Crystals that contain tantalum: density and formation energy

Using VASP, the density and formation energy were calculated at the PBE level for 8 crystals that contain tantalum, and the values are summarised in the following table. The mean atomic mass is not a calculated quantity but follows directly from the chemical formula.

| crystal | mean atomic mass (u) | density (g/cm³) | formation energy (eV/atom) |
|---|---|---|---|
| Ta3Ga2 (P4/mbm) | 136 | 13.53 | -0.27 |
| Mg2ScTaO6 (Fm-3m) | 37 | 4.81 | -2.47 |
| Li2ScTaTe4 (P2/m) | 94 | 6.40 | -0.79 |
| TaAlN2O (Fmmm) | 50 | 6.84 | -0.89 |
| Na2TaNbO6 (C2/c) | 42 | 4.94 | -2.56 |
| Ta2Nb4HgSn (Pm) | 132 | 11.68 | 0.04 |
| Ta3NbP4 (Pmmm) | 95 | 9.70 | -0.48 |
| TaGaO4 (Cmc2_1) | 52 | 6.71 | -2.26 |

Crystals with a higher density generally have a higher mean atomic mass as well. TaAlN2O and Li2ScTaTe4 depart from this pattern: with 6.84 g/cm³ against 6.40 g/cm³, TaAlN2O has the higher density, yet its mean atomic mass of 50 u is lower than the 94 u found for Li2ScTaTe4. Since density is the mean atomic mass divided by the volume per atom, the larger volume per atom of Li2ScTaTe4 (24.3 Å³, compared with 12.2 Å³ for TaAlN2O) accounts for its lower density, even though its atoms are heavier. The 4 crystals that contain oxygen have a mean density of 5.83 g/cm³, compared with 10.33 g/cm³ for the remainder. Values of the density range from 4.81 g/cm³ for Mg2ScTaO6 to 13.53 g/cm³ for Ta3Ga2.